Computed minimum direct gaps for a set of crystals that contain selenium

Below we give the minimum direct gaps for 11 crystals that contain selenium, as calculated with PW91 in GPAW 26.7.0. A preceding relaxation with PBE provides the crystal structures used here. We obtain the mean atomic mass from the chemical formula, not from the calculations.

| crystal | minimum direct gap (eV) | mean atomic mass (u) |
|---|---|---|
| Mg2Hg2Te3Se (Pmm2) | 0.480 | 113.95 |
| ScInSe3 (R-3c) | 1.053 | 79.34 |
| MgPbSeS (Pmm2) | 0.418 | 85.63 |
| Mg2SeS (P3m1) | 2.757 | 39.91 |
| Be3CdHgSe5 (Imm2) | 1.172 | 73.49 |
| Cd3SeS2 (P3m1) | 0.558 | 80.05 |
| Bi2SeO2 (I4/mmm) | 1.315 | 105.79 |
| KNbCu2Se4 (Ama2) | 1.456 | 71.87 |
| ZnBeTeSe (R3m) | 1.377 | 70.24 |
| Cd5PbSe6 (P3m1) | 0.775 | 103.59 |
| ScInSe3 (Cm) | 0.541 | 79.34 |

A higher mean atomic mass mostly goes with a smaller minimum direct gap in this set. Bi2SeO2 and ScInSe3 (Cm) illustrate a departure: the mean atomic mass is 105.79 u for Bi2SeO2 and 79.34 u for ScInSe3 (Cm), but the minimum direct gap of Bi2SeO2 (1.315 eV) is larger than that of ScInSe3 (Cm) (0.541 eV). With 2.757 eV, Mg2SeS reaches the largest minimum direct gap of the set. MgPbSeS marks the other end with 0.418 eV.

Whether all of these crystals can be prepared remains open from such calculations, since some exist only on paper.